The table covers 13 point defects in crystals that contain germanium. Each row gives the gap between filled and empty levels and defect formation energy as calculated with PBEsol in VASP.

```
crystal       crystal structure                                                                               defect  gap between filled and empty levels (eV)  defect formation energy (eV)
Si5GeN8                      Pm                                    Ge-on-Si antisite (site 2 of 5), cell of 28 atoms                                      3.89                         2.579
MgGeCS                     Pmm2                                                   S-on-Ge antisite, cell of 32 atoms                                      0.47                         1.668
Si5GeC6                    P3m1                                           Si vacancy (site 3 of 5), cell of 47 atoms                                      0.42                         7.285
Ge2Sb4Te5Se3                  –                                    Te vacancy (site 1 of 5), sheet, cell of 27 atoms                                      0.26                         1.481
Si5Ge6Sn                   Pmm2                                    Sn-on-Ge antisite (site 4 of 4), cell of 24 atoms                                      0.17                         0.401
Si7Ge8Sn                     Pm                                    Si-on-Ge antisite (site 7 of 8), cell of 32 atoms                                      0.16                         0.009
Si2Ge3Sn                  I-4m2                                                  Ge-on-Si antisite, cell of 30 atoms                                      0.15                        −0.068
Ge3Sn3N8                     R3                                                    Ge interstitial, cell of 29 atoms                                      0.06                         2.803
SiGe7                       R3m  Ge vacancy (site 2 of 3), +1.6% biaxial strain in the (111) plane, cell of 31 atoms                                      0.00                         2.994
GeSnO4                     Cmmm                                                    Li interstitial, cell of 25 atoms                                      0.00                        −0.504
Si5Ge2C3                     C2                                            C vacancy (site 1 of 2), cell of 29 atoms                                      0.00                         2.258
SiGe5N8                      Cc                                            N vacancy (site 5 of 8), cell of 27 atoms                                      0.00                         3.581
Si2GeO6                      C2                                                    Li interstitial, cell of 37 atoms                                      0.00                        −0.052
```

For this set, knowing the defect formation energy tells you little about the gap between filled and empty levels. For the 3 crystals that contain nitrogen, the mean gap between filled and empty levels comes to 1.32 eV, compared with 0.16 eV for all other entries. The defects are neutral, and their energies are for atoms exchanged with the pure elements.